## Data on volume per atom and elastic constant C33 for crystals that contain silicon

Listed below are 14 crystals that contain silicon with their volume per atom and elastic constant C33, all calculated with MACE-MPA-0 in MACE 0.3.16.

\begin{tabular}{lrrr}
\hline
crystal & structure & volume per atom (Å³) & C33 (GPa) \\
\hline
Ta5SiC6 & P31m & 12.59 & 419.3 \\
NbSi4C5 & P3m1 & 11.36 & 349.7 \\
MgSiO3 & R-3 & 9.04 & 338.0 \\
Co3Ni2Si10 & R-3m & 13.14 & 303.8 \\
RuMo2Si6 & P-3m1 & 14.87 & 300.5 \\
Pd3Pt3Si2Ge & P-6 & 15.05 & 206.7 \\
Si2GeSnC2 & P3m1 & 15.79 & 188.4 \\
Ti6SiGe2 & P-62m & 15.96 & 184.6 \\
SiGe7 & P3m1 & 23.04 & 161.7 \\
MnPdSi & P-62m & 13.98 & 142.3 \\
GdAg3Si2 & P6/mmm & 19.36 & 140.3 \\
CdCu3SiSnO8 & R3m & 11.75 & 130.1 \\
BaAlCdSi2 & P3m1 & 26.37 & 78.9 \\
SiGe2Pb3 & P3m1 & 31.31 & 61.7 \\
\hline
\end{tabular}

- Across the table, volume per atom mostly falls as elastic constant C33 increases, so a higher elastic constant C33 tends to mean a smaller volume per atom.
- Consider Pd3Pt3Si2Ge and CdCu3SiSnO8. Although the elastic constant C33 of Pd3Pt3Si2Ge is higher (206.7 GPa against 130.1 GPa), its volume per atom is larger: 15.05 Å³ against 11.75 Å³.
- Also against the trend: Si2GeSnC2 has a higher elastic constant C33 than MnPdSi (188.4 GPa vs. 142.3 GPa) but a larger volume per atom (15.79 Å³ vs. 13.98 Å³).
- Ta5SiC6 has the highest elastic constant C33 in the table, at 419.3 GPa, and SiGe2Pb3 the lowest, at 61.7 GPa.
- The 3 crystals that contain carbon have a mean elastic constant C33 of 319.1 GPa, the others one of 186.2 GPa.

Calculations like these say nothing about whether all the crystals can be made. Some of them exist only on paper.